### Calculated change in volume per atom and maximum gap near the Fermi level of point defects in crystals that contain zinc

Calculations with r2SCAN in the unnamed code were carried out for 18 point defects in crystals that contain zinc. The table gives the resulting change in volume per atom and maximum gap near the Fermi level.

```
crystal     crystal structure                      defect  change in volume (%)  max. gap near the Fermi level (eV)
ZnAg2I4                Pmn2_1  Cd-doped, cell of 28 atoms                  1.24                                2.52
Mg3Zn3SeS5               P3m1  Li-doped, cell of 36 atoms                 -0.04                                2.64
Zn5Se2S3                I-4m2  Bi-doped, cell of 50 atoms                  2.34                                1.71
ZnSiO3                   Imm2                     16.7% N                  2.18                                1.59
Zn5TeSe4                I-4m2                      10% Sb                  4.50                                0.63
ZnP2                   Pna2_1  Sb-doped, cell of 24 atoms                  3.03                                1.31
ZnAl2O4                spinel   S-doped, cell of 28 atoms                  4.67                                3.59
ZnAg2GeSe4                I-4   B-doped, cell of 40 atoms                 -2.79                                0.81
ZnWO4                    P2/c  Ti-doped, cell of 24 atoms                 -0.54                                3.03
ZnS                    P6_3mc                    6.25% Sn                  3.43                                1.16
Zn2SeS                   P3m1  Fe-doped, cell of 32 atoms                  0.06                                1.01
Cu2ZnSnSe4              I-42m  Zr-doped, cell of 40 atoms                 -0.14                                0.26
ZnCd2S3                  Imm2   P-doped, cell of 30 atoms                  0.24                                1.23
Mg3Zn2CdO6               P31m  Li-doped, cell of 36 atoms                 -0.94                                2.19
MgZnSe2                  P3m1  As-doped, cell of 36 atoms                  0.09                                1.90
Zn2Cd2SeS3               P3m1   N-doped, cell of 32 atoms                 -3.33                                1.29
ZnAlGaSe4                 I-4  In-doped, cell of 35 atoms                  1.10                                2.45
Cu2ZnSnS4               I-42m  Ag-doped, cell of 40 atoms                  1.47                                0.32
```

The maximum gap near the Fermi level ranges from 0.26 eV for Zr-doped Cu2ZnSnSe4 to 3.59 eV for S-doped ZnAl2O4. Within this set, the change in volume per atom shows no evident dependence on the maximum gap near the Fermi level. Although the maximum gap near the Fermi level is almost identical for Sb-doped ZnP2 and N-doped Zn2Cd2SeS3, at 1.31 eV and 1.29 eV, their change in volume per atom differs markedly: 3.03 % against -3.33 %.